**Computed mean nearest-neighbour distances for a set of crystals of two elements**

For 6 crystals of two elements, the mean nearest-neighbour distances were determined by calculation. The method was PET-OMat-S and the code was UPET. Unlike the other columns, the mean atomic mass is determined by the formula and not by calculation.

| crystal | mean atomic mass (u) | mean nearest-neighbour distance (Å) |
|---|---|---|
| PdSb (NiAs type) | 114.1 | 2.7778 |
| Ti2Pd (I4/mmm) | 67.4 | 2.7494 |
| LiAg3 (Cu3Au type) | 82.6 | 2.8889 |
| Si3Ge (Pmn2_1) | 39.2 | 2.3771 |
| SnO2 (P6_322) | 50.2 | 1.9489 |
| Zr2Al (I4/mcm) | 69.8 | 2.8423 |

On the whole, the data show a positive tendency, with a larger mean nearest-neighbour distance mostly found alongside a higher mean atomic mass. PdSb and LiAg3 run counter to this tendency. The mean atomic mass of PdSb (114.1 u) exceeds that of LiAg3 (82.6 u), whereas the mean nearest-neighbour distance of PdSb (2.7778 Å) is smaller than that of LiAg3 (2.8889 Å). The largest mean nearest-neighbour distance in the table belongs to LiAg3 (2.8889 Å), and the smallest to SnO2 (1.9489 Å).